**Lattice parameter a and density for a set of crystals with the rock-salt structure**

Listed below are the lattice parameter a and density of 11 crystals with the rock-salt structure. All values were obtained from calculations with PBEsol+D4 in the unnamed code.

| crystal | a (Å) | density (g/cm³) |
|---|---|---|
| YSb | 6.08 | 6.2 |
| MnO | 4.37 | 5.6 |
| BaS | 6.30 | 4.5 |
| LaP | 5.95 | 5.4 |
| PbTe | 6.39 | 8.5 |
| PbSe | 6.06 | 8.6 |
| CoO | 4.16 | 6.9 |
| PbS | 5.86 | 7.9 |
| ZrN | 4.54 | 7.5 |
| LaSe | 5.99 | 6.7 |
| SnSe | 5.90 | 6.4 |

Of the crystals listed, PbSe has the highest density, at 8.6 g/cm³, and BaS the lowest, at 4.5 g/cm³. No clear relation between the density and the lattice parameter a is seen in this table. The 3 crystals that contain lead have a mean density of 8.3 g/cm³, the others one of 6.2 g/cm³.